**Calculated density of states near the Fermi level and Fermi velocity of crystals of the CsCl type**

Listed here are 10 crystals of the CsCl type with their density of states near the Fermi level and Fermi velocity. The values were calculated with WC, using FLEUR. All structures used here had first been relaxed with PBE. Unlike the other columns, the mean atomic mass comes from the formula rather than from the calculations.

| crystal | DOS within 0.2 eV of the Fermi level (states/eV per atom) | mean atomic mass (u) | mean Fermi velocity (×10⁵ m/s) |
|---|---|---|---|
| HfRu | 0.2 | 140 | 6.87 |
| MgAu | 0.3 | 111 | 13.35 |
| ScGa | 0.5 | 57 | 4.04 |
| InSn | 0.5 | 117 | 12.60 |
| ScPt | 0.6 | 120 | 6.88 |
| CoAg | 1.3 | 83 | 3.05 |
| FePt | 1.4 | 125 | 3.12 |
| HfV | 1.5 | 115 | 3.02 |
| FeNi | 1.6 | 57 | 2.65 |
| SmCd | 4.0 | 131 | 0.91 |

As a rule, though not without exceptions, the crystals whose density of states near the Fermi level is higher have the lower Fermi velocity. The tendency does not hold for InSn and HfRu. With a density of states near the Fermi level of 0.5 states/eV per atom, InSn exceeds HfRu (0.2 states/eV per atom), while its Fermi velocity of 12.60 ×10⁵ m/s is higher than the 6.87 ×10⁵ m/s of HfRu. The density of states near the Fermi level ranges from 0.2 states/eV per atom for HfRu to 4.0 states/eV per atom for SmCd.